Calculated maximum atomic spin moments for crystals that contain oxygen

This table covers 8 crystals that contain oxygen. Their maximum atomic spin moments come from r2SCAN calculations run in VASP 6.6.1. All calculations use structures previously relaxed with PBE+U. The mean atomic mass is not a calculated result but follows from the formula.

```
crystal      structure  max. spin moment of an atom (μB)  mean atomic mass (u)
Li2V3MnO8         P31c                              4.42                 24.97
Li3ZnNi4O8        R-3m                              1.30                 28.06
K2Fe3PdO6         R-3m                              3.64                 37.35
Zr2Fe3CoO8        C2/c                              3.61                 38.35
Ba2VNiO6         Fm-3m                              1.39                 48.03
Ba5Cr4MoO15       Amm2                              2.60                 49.22
MnCd2O3           Immm                              4.52                 54.63
La4MnFeO8         Cmmm                              4.32                 56.74
```

In this table, the maximum atomic spin moment and the mean atomic mass show no clear relation. A mean maximum atomic spin moment of 4.42 μB holds for the 3 crystals that contain manganese. The remaining ones average 2.51 μB.